# Calculated mean nearest-neighbour distance and maximum atomic spin moment of crystals that contain neodymium

Calculations with PBE in VASP supply the mean nearest-neighbour distance and maximum atomic spin moment of the 19 crystals that contain neodymium shown below.

| crystal | structure | mean nearest-neighbour distance (Å) | max. spin moment of an atom (μB) |
|---|---|---|---|
| NdY | R-3m | 3.61 | 3.282 |
| Nd3Tl | Cu3Au type | 3.53 | 3.313 |
| NdSn2Pb | P4/mmm | 3.41 | 3.152 |
| NdTe | rock salt | 3.22 | 3.289 |
| NdPtSn | P-62m | 2.94 | 3.032 |
| NdGa | Cmcm | 2.91 | 3.159 |
| LaNdCrGa6 | F-43m | 2.68 | 2.992 |
| NdSiGe | Imma | 2.66 | 3.100 |
| NdAuIrSi3 | P-6m2 | 2.66 | 3.099 |
| NdN | rock salt | 2.55 | 2.828 |
| NdNi2Ge2 | I4/mmm | 2.55 | 3.080 |
| NdMn6SiGe5 | P-6m2 | 2.53 | 2.762 |
| LaNdH6 | R-3m | 2.34 | 2.935 |
| NdYO3 | P3m1 | 2.32 | 2.799 |
| Ba2NdNbO6 | C2/m | 2.19 | 2.798 |
| NdTaZnPbO6 | F-43m | 2.16 | 2.978 |
| Nd2Hf2O7 | Fd-3m | 2.15 | 2.832 |
| NdNiO3 | cubic perovskite | 2.05 | 2.860 |
| NdAlO3 | cubic perovskite | 2.04 | 2.858 |

The mean nearest-neighbour distance generally increases with the maximum atomic spin moment. Where the maximum atomic spin moment is larger, the mean nearest-neighbour distance is for the most part larger too. The tendency does not hold for NdNiO3 and NdMn6SiGe5. With a maximum atomic spin moment of 2.860 μB, NdNiO3 lies above NdMn6SiGe5 at 2.762 μB, yet the mean nearest-neighbour distance of NdNiO3 is smaller, with 2.05 Å against 2.53 Å. The same irregularity appears in the comparison of NdTaZnPbO6 with NdN. Here the maximum atomic spin moment of NdTaZnPbO6 (2.978 μB) is larger than that of NdN (2.828 μB), and yet the mean nearest-neighbour distance of NdTaZnPbO6 is smaller, 2.16 Å against 2.55 Å. At the upper end of the range in maximum atomic spin moment stands Nd3Tl, with 3.313 μB. At the lower end stands NdMn6SiGe5, with 2.762 μB. Of the crystals listed, 6 contain oxygen. Their mean maximum atomic spin moment is 2.854 μB, compared with 3.079 μB for the others.